**Density, effective electron mass, electronic permittivity and mean nearest-neighbour distance of crystals that contain sulfur**

For 15 crystals that contain sulfur, the density, effective electron mass, electronic permittivity and mean nearest-neighbour distance were calculated at the r2SCAN+D3(BJ) level using the unnamed plane-wave code. The results are collected in the following table.

```
crystal               density (g/cm³)  electron mass (mₑ)  electronic relative permittivity  mean nearest-neighbour distance (Å)
WS2 (R3m)                       7.642                0.56                            10.812                                2.404
CuAg2PS4 (I-4)                  4.660                0.23                             7.411                                2.210
Ca2AlAgS4 (I-42m)               2.791                0.30                             4.282                                2.410
Mg2AlAgS4 (I-42m)               2.993                0.26                             4.458                                2.334
Zn2AlAgS4 (I-42m)               4.075                0.22                             5.422                                2.304
MoS2 (P6_3/mmc)                 4.951                0.63                            11.833                                2.400
LiCuS (half-Heusler)            4.139                0.25                             6.473                                2.373
ScAlCuAgS4 (I-4)                3.743                1.60                             6.416                                2.318
Sc2CuAgS4 (I-42m)               3.681                1.45                             6.825                                2.364
GaPSe2S2 (C2)                   3.733                0.71                             5.973                                2.147
CaMgAlAgS4 (I-4)                2.905                0.28                             4.396                                2.373
MgCu2SiS4 (I-42m)               3.496                0.31                             6.081                                2.212
Zn2AlCuS4 (I-42m)               3.886                0.22                             5.732                                2.277
BaCaW2S8 (I-4)                  4.267                1.03                             5.826                                2.339
WSeS (P-3m1)                    8.494                0.53                            11.322                                2.448
```

A higher electronic permittivity mostly goes with a higher density in this table. An exception: Sc2CuAgS4 has a higher electronic permittivity than BaCaW2S8 (6.825 and 5.826), but the density of Sc2CuAgS4, 3.681 g/cm³, is lower than that of BaCaW2S8, 4.267 g/cm³. Split the table into the 3 crystals that contain tungsten and the rest. The mean electronic permittivity is 9.320 for the first group and 6.275 for the second.